The following table gives the elastic constant C12 and shear modulus of 11 crystals that contain tin, as calculated in SevenNet 0.13.0 with SevenNet-l3i5+D3(BJ).

```
crystal             C12 (GPa)  shear modulus (GPa)
TiSnSe4 (P3m1)             37                 14.3
SnSe2 (CdI2 type)          33                 15.2
HfSn4Se10 (P-3m1)          34                 16.6
SnSb2Te2Se2 (R3m)          31                 16.8
Sn3SeS5 (P3m1)             42                 18.9
HfSnSe3S (P3m1)            38                 18.9
SiGeSn2O8 (I-4)           185                 49.9
NaSn2BiO6 (P4/mmm)         83                 71.7
Cd2GeSnO6 (R3)            149                 71.8
Ba2SnPbO6 (Fm-3m)          74                 76.5
Sn3N4 (Fd-3m)             128                 78.5
```

The highest shear modulus in the table belongs to Sn3N4 (78.5 GPa), and the lowest belongs to TiSnSe4 (14.3 GPa). In most cases, a higher shear modulus goes together with a higher elastic constant C12. Compare SnSb2Te2Se2 and TiSnSe4: the shear modulus is higher for SnSb2Te2Se2 (16.8 GPa as opposed to 14.3 GPa), yet the elastic constant C12 of SnSb2Te2Se2 is lower, at 31 GPa against 37 GPa. A further exception appears for Ba2SnPbO6 and SiGeSn2O8. Although the shear modulus of Ba2SnPbO6 (76.5 GPa) is higher than that of SiGeSn2O8 (49.9 GPa), the elastic constant C12 of Ba2SnPbO6, 74 GPa, is lower than the 185 GPa found for SiGeSn2O8. Taking the 6 crystals that contain selenium as one group, their mean shear modulus is 16.8 GPa. The remaining crystals have a mean of 69.7 GPa. Two crystals with nearly equal shear modulus are NaSn2BiO6 (71.7 GPa) and Cd2GeSnO6 (71.8 GPa). Their elastic constant C12 still differs clearly: 83 GPa for NaSn2BiO6, 149 GPa for Cd2GeSnO6. It should be kept in mind that some of these crystals exist only on paper. Calculations like these cannot show whether they can be made.